### Calculated density of states near the Fermi level and work function of films that contain indium

All entries in the table come from PBEsol calculations in GPAW 26.7.0 and give the density of states near the Fermi level and work function of 16 films that contain indium.

| crystal | crystal structure | film | DOS within 0.2 eV of the Fermi level (states/eV per atom) | work function (eV) |
|---|---|---|---|---|
| InAu3O2(0001) | R-3m | 10.1 Å | 0.026 | 4.72 |
| In2HgTe3(110) | – | 13 Å, Hg at the surface | 0.303 | 4.56 |
| AlIn2P3(10-10) | P-3m1 | 9.8 Å | 0.281 | 4.53 |
| InSb(100) | – | 12 Å, Sb at the surface | 0.403 | 4.42 |
| InTe(001) | rock salt | 15.4 Å | 0.448 | 4.40 |
| InBi(10-10) | NiAs type | 14.4 Å | 0.559 | 4.29 |
| In2Pt3Sn4(111) | – | 11 Å, In at the surface | 0.444 | 4.23 |
| Zn2Al16In3(100) | – | 14 Å, Zn at the surface | 0.402 | 4.20 |
| In4CuAg(100) | I422 | 13.5 Å | 0.419 | 4.09 |
| In2PbTe3(110) | – | 13 Å, Pb at the surface | 0.338 | 4.07 |
| Al6In(100) | – | 14 Å, Al at the surface | 0.428 | 4.04 |
| InSn(010) | C2/m | 10.1 Å | 0.524 | 4.03 |
| In5Sn(010) | C2/m | 3.4 Å | 0.572 | 4.01 |
| MgGaIn(010) | – | 9 Å, Ga at the surface | 0.427 | 3.89 |
| Y2In(11-20) | P6_3/mmc | 5.3 Å | 1.640 | 3.32 |
| Ca2In(010) | Pnma | 8.0 Å | 1.001 | 3.26 |

The density of states near the Fermi level is usually lower where the work function is larger. The trend does not hold for InTe(001) and In2PbTe3(110), among others: InTe(001) has the larger work function of the two (4.40 eV against 4.07 eV) but a higher density of states near the Fermi level (0.448 states/eV per atom against 0.338 states/eV per atom). Of all entries, Y2In(11-20) has the highest density of states near the Fermi level, at 1.640 states/eV per atom, and InAu3O2(0001) the lowest density of states near the Fermi level, at 0.026 states/eV per atom.